The table below lists the minimum direct gaps of 18 crystals that contain barium, calculated with HSEsol in VASP 6.6.1. The structures used here come from an earlier relaxation with PBEsol, not with the method of the present calculations. Unlike the other columns, the mean atomic mass comes straight from the formula and not from the calculations.

```
crystal     structure  minimum direct gap (eV)  mean atomic mass (u)
BaSrTi2O6       Fm-3m                    3.221                    42
BaSrTiO4         I4mm                    3.513                    48
BaTiPbO4         I4mm                    3.402                    65
BaTiO3             Pm                    3.722                    47
Ba2HfTiO6        Pmm2                    4.157                    60
Ba2YBiO6       P4/mmm                    1.862                    67
Ba3SrNb2O9   P6_3/mmc                    4.989                    55
BaZn2P2         P-3m1                    1.632                    66
BaAg2Se2        P-3m1                    1.468                   102
Ba2TaBiO6       Fm-3m                    3.626                    76
Ba3ZrTi2O9       Pmm2                    3.949                    50
BaH2         fluorite                    2.810                    46
BaSrTi2O6        Pmm2                    3.585                    42
BaBrF          P4/nmm                    5.910                    79
BaSrTi2O6        P4mm                    3.589                    42
BaSnO2           P4mm                    1.965                    72
BaTe        rock salt                    2.601                   132
BaSrZr2O6        Amm2                    5.097                    50
```

With 5.910 eV, the minimum direct gap of BaBrF is the largest in this table. The minimum direct gap of BaAg2Se2, 1.468 eV, is the smallest. No clear connection between the mean atomic mass and the minimum direct gap can be seen in this table.